**Results for crystals that contain silver: volume per atom and maximum atomic spin moment**

The following table gives calculated values for 14 crystals that contain silver: the volume per atom and maximum atomic spin moment, obtained with PBE in VASP 6.6.1.

| crystal | structure | volume per atom (Å³) | max. spin moment of an atom (μB) |
|---|---|---|---|
| GdAgHgPt | F-43m | 21.2 | 6.8 |
| K2CoAgF6 | Fm-3m | 15.7 | 2.7 |
| Fe5Ag5C2 | F-43m | 13.3 | 2.6 |
| CoAgO2 | P4/mmm | 11.5 | 2.6 |
| V2Al3Ag9 | P-3m1 | 18.8 | 2.4 |
| Co2AgIr | P4/mmm | 13.6 | 1.9 |
| Co6AgIr | P-6m2 | 12.2 | 1.7 |
| Ti2Co3Ag | R-3m | 13.9 | 1.1 |
| Ni3CuAg2 | P3m1 | 13.5 | 0.7 |
| Ta4Al3Co8Ag | I4/mmm | 13.3 | 0.7 |
| Ni2Ag3 | P-3m1 | 16.4 | 0.1 |
| CuAgGeO3 | Pmm2 | 13.5 | 0.1 |
| CuAgO4 | Imma | 13.4 | 0.0 |
| Cr6AgGe4 | R-3m | 13.8 | 0.0 |

No clear connection between the volume per atom and the maximum atomic spin moment can be read from this table. With 21.2 Å³, the volume per atom of GdAgHgPt is the largest in the table. The volume per atom of CoAgO2, 11.5 Å³, is the smallest.

The calculations say nothing about whether all of these crystals can be made. Some of them have so far only been described on paper.